## Calculated ionisation energy, electron affinity and band gap of films that contain aluminium

This table summarises the ionisation energy, electron affinity and band gap of 8 films that contain aluminium. The values are not measured but were calculated with HSE06@PBE in GPAW. The crystal structures had been relaxed beforehand with PBE.

```json
[
  {"crystal": "AlGaSbAs(010)", "crystal structure": "Cm", "film": "6.3 Å", "ionisation energy (eV)": 5.44, "electron affinity (eV)": 4.28, "band gap (eV)": 1.155},
  {"crystal": "GaAl3N4(010)", "crystal structure": "Cm", "film": "7.9 Å", "ionisation energy (eV)": 6.57, "electron affinity (eV)": 2.95, "band gap (eV)": 3.621},
  {"crystal": "GaAlP2(11-20)", "crystal structure": "P3m1", "film": "9.7 Å", "ionisation energy (eV)": 6.07, "electron affinity (eV)": 3.67, "band gap (eV)": 2.393},
  {"crystal": "Al3GaAs3P(010)", "crystal structure": "Cm", "film": "8.0 Å", "ionisation energy (eV)": 5.76, "electron affinity (eV)": 3.90, "band gap (eV)": 1.859},
  {"crystal": "AlN(0001)", "crystal structure": "P6_3/mmc", "film": "18.8 Å", "ionisation energy (eV)": 5.90, "electron affinity (eV)": 1.64, "band gap (eV)": 4.254},
  {"crystal": "AlGa2As2P(11-20)", "crystal structure": "P3m1", "film": "6.0 Å", "ionisation energy (eV)": 5.68, "electron affinity (eV)": 4.65, "band gap (eV)": 1.030},
  {"crystal": "Al2AsP(11-20)", "crystal structure": "R3m", "film": "9.9 Å", "ionisation energy (eV)": 5.90, "electron affinity (eV)": 4.34, "band gap (eV)": 1.556},
  {"crystal": "Al6As5P(010)", "crystal structure": "Cm", "film": "12.1 Å", "ionisation energy (eV)": 5.78, "electron affinity (eV)": 4.06, "band gap (eV)": 1.721}
]
```

As a rule, though with some exceptions, the crystals with a larger band gap are also those with a higher ionisation energy. One departure concerns Al3GaAs3P(010) and Al2AsP(11-20). With a band gap of 1.859 eV, Al3GaAs3P(010) exceeds Al2AsP(11-20) (1.556 eV), while its ionisation energy, at 5.76 eV, is lower than that of Al2AsP(11-20), at 5.90 eV. The ionisation energy ranges from 5.44 eV for AlGaSbAs(010) to 6.57 eV for GaAl3N4(010).